# Band gap, volume per atom and formation energy of crystals of two elements

For 7 crystals of two elements, the band gap, volume per atom and formation energy given below were calculated with PBE+D4, using CP2K 2026.2. The column of mean atomic mass depends only on the formula of each crystal, not on the calculations.

| crystal | mean atomic mass (u) | band gap (eV) | volume per atom (Å³) | formation energy (eV/atom) |
|---|---|---|---|---|
| Al4Ag (I4/mmm) | 43 | 0.0 | 16.017 | -0.01 |
| Sb2S3 (C2/m) | 68 | 0.5 | 23.781 | -0.32 |
| LaH2 (rutile) | 47 | 0.0 | 15.903 | -0.49 |
| Sb2Te3 (C2/m) | 125 | 0.0 | 31.798 | -0.08 |
| GaSe (P6_3mc) | 74 | 0.8 | 24.426 | -0.56 |
| CuSe (P4_2/mmc) | 71 | 0.0 | 20.841 | 0.00 |
| Sb2Se3 (C2/m) | 96 | 0.0 | 26.490 | -0.21 |

In general, the mean atomic mass is higher where the volume per atom is larger. Al4Ag and LaH2 are one exception. Al4Ag has the larger volume per atom of the two, 16.017 Å³ compared with 15.903 Å³, while its mean atomic mass, 43 u, is lower than that of LaH2, 47 u.